### Computed density and band gap of crystals that contain lutetium

Tabulated are calculated density and band gap (r2SCAN, VASP 6.6.1) for 9 crystals that contain lutetium. The column of mean atomic mass follows directly from each formula.

```
crystal       structure  density (g/cm³)  band gap (eV)  mean atomic mass (u)
Lu2Co3Ru3B4        Cmmm            10.27           0.00                 72.77
LuPd3        Cu3Au type            12.29           0.00                123.56
Lu2Ti2O7          Fd-3m             7.50           3.06                 50.70
LuAl2BiO6            R3             8.44           3.51                 53.39
LaLuY2O6             Cm             6.93           4.47                 58.77
LuSc3Os8           P3m1            15.14           0.00                152.64
RbLuS2             R-3m             5.14           2.67                 81.14
Lu3GeN3O2          Fmm2            10.35           3.01                 74.62
Lu2SiGeO7            Cm             6.47           4.88                 51.15
```

Crystals with a larger band gap mostly have a lower density. An exception is LuAl2BiO6: its band gap is larger than that of RbLuS2 (3.51 eV against 2.67 eV), yet its density is higher (8.44 g/cm³ against 5.14 g/cm³). Averaged over the 5 crystals that contain oxygen, the density is 7.94 g/cm³. The remaining crystals average 10.71 g/cm³.